Crystals that contain vanadium: net spin moments per atom

We begin with a table of 13 crystals that contain vanadium and their net spin moments per atom. The values come from calculations with r2SCAN, carried out in VASP. The crystal structures were relaxed beforehand with PBE+U, a different method from the one used for these values. Unlike the other columns, the mean atomic mass does not come from the calculations but from the formula of each crystal.

| crystal | mean atomic mass (u) | net moment per atom (μB) |
|---|---|---|
| Sr3VRhO6 (R-3c) | 46.61 | 0.00 |
| LaVO3 (Pnma) | 47.57 | 0.00 |
| Li2V2CdO7 (I4/mmm) | 28.35 | 0.00 |
| VGe2O4 (P4_2/mbc) | 37.17 | 0.00 |
| Sr4V3RuO12 (Im-3m) | 39.82 | 0.05 |
| Na6TiVO7 (Pc) | 23.25 | 0.07 |
| VS2O6 (P2_1/c) | 23.45 | 0.11 |
| VCrFeO4 (Imma) | 31.83 | 0.13 |
| V2Ag5O6 (P-31m) | 56.71 | 0.14 |
| Li2VCr3O8 (C2/m) | 24.91 | 0.21 |
| VGaO2F2 (C2/c) | 31.78 | 0.33 |
| V2Pt2O7 (Fd-3m) | 54.91 | 0.36 |
| V5AgO8 (Pmna) | 35.04 | 0.71 |

Knowing the mean atomic mass of a crystal here tells us little about its net spin moment per atom.